Table of densities of states near the Fermi level for crystals of space group P4mm

HSE06 calculations in the unnamed code give the densities of states near the Fermi level of the 12 crystals of space group P4mm listed here. Before these calculations, all structures had been relaxed with r2SCAN. The formula alone fixes the mean atomic mass, so it is not a result of the calculations.

```
crystal    mean atomic mass (u)  DOS within 0.2 eV of the Fermi level (states/eV per atom)
ZrTaNbRu3                   111                                                      0.752
HfTaNbRu3                   126                                                      0.729
TiTaNbRu3                   104                                                      0.598
TaNbRu3W                    127                                                      0.557
TaV2MoGe2                    87                                                      0.540
TaAl3Cu2                     65                                                      0.416
TaAl3Ag2                     80                                                      0.400
TiTaAlW                     110                                                      0.394
ZrTaV2Ge2                    87                                                      0.290
TaAl3Ru2                     77                                                      0.254
Al3NiPtRu                    73                                                      0.213
Al3NiIrRu                    72                                                      0.189
```

The density of states near the Fermi level is highest for ZrTaNbRu3 and lowest for Al3NiIrRu, at 0.752 states/eV per atom and 0.189 states/eV per atom. As a rule, where the density of states near the Fermi level is higher, the mean atomic mass is higher too.

Compare TaAl3Cu2 with ZrTaV2Ge2: density of states near the Fermi level 0.416 states/eV per atom against 0.290 states/eV per atom, mean atomic mass 65 u against 87 u. The density of states near the Fermi level of TaAl3Cu2 is higher, and still its mean atomic mass is lower. Similar density of states near the Fermi level does not mean similar mean atomic mass: TaAl3Ag2 and TiTaAlW have 0.400 states/eV per atom and 0.394 states/eV per atom, but 80 u and 110 u. Averaged over the 4 crystals that contain niobium, the density of states near the Fermi level is 0.659 states/eV per atom, against 0.337 states/eV per atom for the others. In the series TiTaNbRu3 0.598 states/eV per atom, ZrTaNbRu3 0.752 states/eV per atom, HfTaNbRu3 0.729 states/eV per atom, one element moves down its group, but the density of states near the Fermi level does not change in one direction throughout.